**Crystals that contain calcium: elastic constant C13, Young's modulus and elastic constant C44**

Calculations with PET-OMat-S, carried out in UPET 0.3.1, provide the elastic constant C13, Young's modulus and elastic constant C44 of the 17 crystals that contain calcium listed in the table below.

```
crystal     structure  C13 (GPa)  Young's modulus (GPa)  C44 (GPa)
Ca3Gd2Mg3        R-3m      10.28                     31        8.0
CaMg2        P6_3/mmc      16.93                     36       11.5
CaMnSb2        I4/mmm      19.09                     48       13.9
CaTiB4C4         P4/m      20.55                    250       53.6
BaCaLi2As2      P-3m1      23.51                     71       31.3
CaMnZn         P4/nmm      28.53                     47       23.6
CaMgTeSe          R3m      30.35                     66       28.2
Ca2Pb3Sb3       P-4m2      31.46                     18        4.3
BaCa2S3         P-3m1      33.03                     79       38.4
CaMnFeP2        I-4m2      34.90                    179       84.9
Ca3Ag3SbP2        P-6      35.80                     83       34.6
Ca2WMoO8          I-4      44.34                     74       25.7
CaY2SnS6        P-6m2      46.04                     21       26.9
SrCaO2         P4/mmm      49.85                    153       62.0
CaMg2N2         P-3m1      50.04                    175       86.5
CaHfCu10       P6/mmm      80.22                    122       41.1
CaPtB2O6          R-3      83.76                    127       39.8
```

The highest elastic constant C44 in the table belongs to CaMg2N2, at 86.5 GPa, while the lowest is that of Ca2Pb3Sb3, at 4.3 GPa. As a general tendency, rather than a rule, the crystals with a higher elastic constant C44 are also those with a higher Young's modulus. Compared with CaMnSb2, CaY2SnS6 has the higher elastic constant C44 (26.9 GPa against 13.9 GPa) and nevertheless the lower Young's modulus (21 GPa against 48 GPa), contrary to the tendency. Averaged over the 3 crystals that contain antimony, the elastic constant C44 is 17.6 GPa. For the others, the mean is 40.1 GPa.